This brief covers 11 crystals that contain lanthanum. For each, it gives band gap, formation energy, mean nearest-neighbour distance and density. The values come from revTPSS calculations run in VASP.

| crystal | structure | band gap (eV) | formation energy (eV/atom) | mean nearest-neighbour distance (Å) | density (g/cm³) |
|---|---|---|---|---|---|
| LaYN2 | P4/mmm | 0.000 | −1.50 | 2.5555 | 6.4 |
| LaPd5 | P6/mmm | 0.000 | −0.51 | 2.7376 | 10.3 |
| LaCu5 | P6/mmm | 0.000 | −0.10 | 2.5728 | 8.4 |
| LaFeO3 | R3m | 0.806 | −2.39 | 2.0530 | 6.7 |
| La2CdS4 | spinel | 1.202 | −1.65 | 2.7012 | 4.2 |
| KLaTi2O6 | P4/mmm | 1.913 | −3.09 | 2.1090 | 5.1 |
| LaScAl2O6 | I-42m | 3.052 | −3.27 | 1.9815 | 5.4 |
| KLaZr2O6 | P4/mmm | 3.117 | −3.22 | 2.2312 | 5.3 |
| LaLuAl2O6 | P-3m1 | 3.342 | −3.17 | 1.9353 | 6.3 |
| KLaHf2O6 | P4/mmm | 3.529 | −3.31 | 2.2099 | 7.6 |
| LaYAl2O6 | I-42m | 3.607 | −3.39 | 2.0027 | 5.9 |

The trend is negative. A higher formation energy usually comes with a smaller band gap. LaLuAl2O6 and LaScAl2O6 form an exception. LaLuAl2O6 has a higher formation energy (−3.17 eV/atom against −3.27 eV/atom). Its band gap is larger all the same (3.342 eV against 3.052 eV). Of the crystals listed, 7 contain oxygen. On average, their formation energy is −3.12 eV/atom. For the others it is −0.94 eV/atom. Whether each crystal can be made is not shown here. Some are purely hypothetical.